## Crystals of space group R-3: mean nearest-neighbour distance and minimum direct gap

The table lists the mean nearest-neighbour distance and minimum direct gap of 9 crystals of space group R-3. All values were calculated with PBEsol in VASP.

\begin{tabular}{lrr}
\hline
crystal & mean nearest-neighbour distance (Å) & minimum direct gap (eV) \\
\hline
SrSnO3 & 2.145 & 3.2 \\
LaTaSn2O6 & 2.106 & 2.5 \\
In6WO12 & 2.025 & 2.1 \\
AgNbO3 & 1.996 & 2.3 \\
LiAuF6 & 1.932 & 2.0 \\
Ti3SiO8 & 1.853 & 2.0 \\
RbSn2N3O12 & 1.534 & 2.6 \\
InCuC2O6 & 1.476 & 0.3 \\
CuAsC2O6 & 1.475 & 1.0 \\
\hline
\end{tabular}

The minimum direct gap of SrSnO3 is the largest in this set, at 3.2 eV. At the other end, InCuC2O6 has a minimum direct gap of 0.3 eV. Crystals with a larger mean nearest-neighbour distance tend to have a larger minimum direct gap. The trend is not strict.

Compare In6WO12 with RbSn2N3O12. The mean nearest-neighbour distance is 2.025 Å for In6WO12 and 1.534 Å for RbSn2N3O12. The minimum direct gap, however, is 2.1 eV for In6WO12 and 2.6 eV for RbSn2N3O12, so that of In6WO12 is smaller. Splitting the table helps here. The 3 crystals that contain tin average 2.8 eV in minimum direct gap, and the rest average 1.6 eV.